# Crystals of space group P-3m1 compared by mean nearest-neighbour distance and density of states near the Fermi level

The 10 crystals of space group P-3m1 in this table are compared by mean nearest-neighbour distance and density of states near the Fermi level. The calculations used PBEsol and were run in GPAW. No calculation is involved in the mean atomic mass, which follows from the composition given by the formula.

| crystal | mean nearest-neighbour distance (Å) | mean atomic mass (u) | DOS within 0.2 eV of the Fermi level (states/eV per atom) |
|---|---|---|---|
| HfGe | 2.608 | 125.56 | 0.56 |
| Zn3Te2Se | 2.733 | 88.39 | 0.40 |
| Ga3Ag2 | 2.634 | 84.98 | 0.38 |
| ZrTa2B3 | 2.309 | 80.93 | 0.26 |
| HfRu2N3 | 2.140 | 70.44 | 0.61 |
| CoGe | 2.498 | 65.78 | 0.82 |
| Zr2TiN3 | 2.205 | 45.39 | 0.34 |
| AlCo | 2.487 | 42.96 | 0.84 |
| CrFeP2 | 2.261 | 42.45 | 0.69 |
| Zr2NbO6 | 2.155 | 41.26 | 0.70 |

- No crystal in the table exceeds the mean nearest-neighbour distance of Zn3Te2Se, which is 2.733 Å, and none falls below that of HfRu2N3, which is 2.140 Å.
- In most of the table, where the mean nearest-neighbour distance is larger, the mean atomic mass is higher as well.
- Compare AlCo (mean nearest-neighbour distance 2.487 Å, mean atomic mass 42.96 u) with HfRu2N3 (mean nearest-neighbour distance 2.140 Å, mean atomic mass 70.44 u). The mean nearest-neighbour distance is larger for AlCo, but the mean atomic mass is lower, contrary to the tendency.